### Calculated maximum atomic spin moment and Fermi velocity for crystals that contain cobalt

Calculated here with PW91 in GPAW 26.7.0: maximum atomic spin moment and Fermi velocity of 12 crystals that contain cobalt, one row per crystal. Relaxation of the structures was done separately, with PBEsol, ahead of these runs. The mean atomic mass follows from the formula alone and is not an output of the runs.

```
crystal   structure  max. spin moment of an atom (μB)  mean atomic mass (u)  mean Fermi velocity (×10⁵ m/s)
MgCoO2         R-3m                             2.540                 28.81                            1.35
CoPd      CsCl type                             1.932                 82.68                            2.47
CrCoTeSe       P3m1                             3.047                 79.38                            2.81
AlCoRh         P3m1                             0.960                 62.94                            2.99
Fe3Co        P4/mmm                             2.534                 56.62                            3.04
CoCu        WC type                             1.549                 61.24                            3.18
CoAg        WC type                             1.721                 83.40                            3.29
CoCu      CsCl type                             1.425                 61.24                            3.30
CoCu           R-3m                             1.559                 61.24                            3.54
CoRhRu         P3m1                             1.298                 87.64                            3.90
CoCu2Sn        P4mm                             0.748                 76.18                            4.06
CoIrRu         P3m1                             1.239                117.41                            4.13
```

Set side by side, maximum atomic spin moment and Fermi velocity mostly run against each other, a larger maximum atomic spin moment going with a lower Fermi velocity. Compared with AlCoRh, CoCu (R-3m) has a larger maximum atomic spin moment, 1.559 μB against 0.960 μB, and nevertheless a higher Fermi velocity, 3.54 ×10⁵ m/s against 2.99 ×10⁵ m/s.

The maximum atomic spin moment of MgCoO2 is 2.540 μB, close to the 2.534 μB of Fe3Co, yet the Fermi velocity is 1.35 ×10⁵ m/s for one and 3.04 ×10⁵ m/s for the other. Of all entries, CoIrRu comes out with the highest Fermi velocity (4.13 ×10⁵ m/s) and MgCoO2 with the lowest Fermi velocity (1.35 ×10⁵ m/s).